We calculated the volume per atom, Fermi velocity and bulk modulus of 13 crystals with the rock-salt structure. The method was PBE, and the program was the unnamed code. The results are in the table.

```
crystal  volume per atom (Å³)  mean Fermi velocity (×10⁵ m/s)  bulk modulus (GPa)
TaC                     11.21                           9.470               325.1
NbC                     11.28                           8.007               301.2
TiC                     10.17                           5.692               251.6
ZrN                     12.12                           9.992               250.8
NbP                     16.31                           6.756               171.0
YS                      21.14                           8.553                94.4
LaS                     25.44                           6.808                80.8
ScSb                    25.51                           6.552                66.3
SnAs                    24.43                          14.238                63.9
InAs                    23.74                           8.012                61.8
CdAs                    22.65                           8.808                61.4
SnSb                    29.64                          13.029                51.1
InSb                    29.05                           9.570                47.8
```

SnSb had the largest volume per atom in the table, 29.64 Å³. TiC had the smallest, 10.17 Å³. A larger volume per atom generally went with a lower bulk modulus. This was a tendency, not a strict rule. LaS went against this. Its volume per atom was larger than that of CdAs (25.44 Å³ against 22.65 Å³). Yet its bulk modulus was higher: 80.8 GPa against 61.4 GPa. The mean volume per atom was 10.89 Å³ for the 3 crystals that contain carbon. It was 23.00 Å³ for all other crystals.